We begin with a table of 8 crystals that contain iron, giving the maximum atomic spin moment, density and mean nearest-neighbour distance of each as calculated with PBEsol in the program VASP.

```
crystal	structure	max. spin moment of an atom (μB)	density (g/cm³)	mean nearest-neighbour distance (Å)
Nb2FeRu	P4/mmm	1.54	9.65	2.6559
Fe2NiB	I-4	1.86	8.23	2.0918
Fe2Ni2Pt	I4mm	2.67	11.92	2.5002
GaFe2Co3	P4/mmm	2.73	8.89	2.4239
GeFe2O4	spinel	3.56	5.68	1.8747
ZrFeF6	Fm-3m	3.69	3.27	2.0157
FeCoNi	Pmm2	2.60	9.01	2.4373
MnFe5Co2Ni2	P4/mmm	2.68	8.64	2.4162
```

The mean nearest-neighbour distance and the maximum atomic spin moment broadly move in opposite directions: the crystals with a larger mean nearest-neighbour distance are, for the most part, those with a smaller maximum atomic spin moment. Compare Fe2Ni2Pt with Fe2NiB. The mean nearest-neighbour distance of Fe2Ni2Pt is larger (2.5002 Å against 2.0918 Å), while its maximum atomic spin moment is larger (2.67 μB against 1.86 μB). At one end of the range of maximum atomic spin moments stands ZrFeF6, with 3.69 μB. At the other end is Nb2FeRu, with 1.54 μB.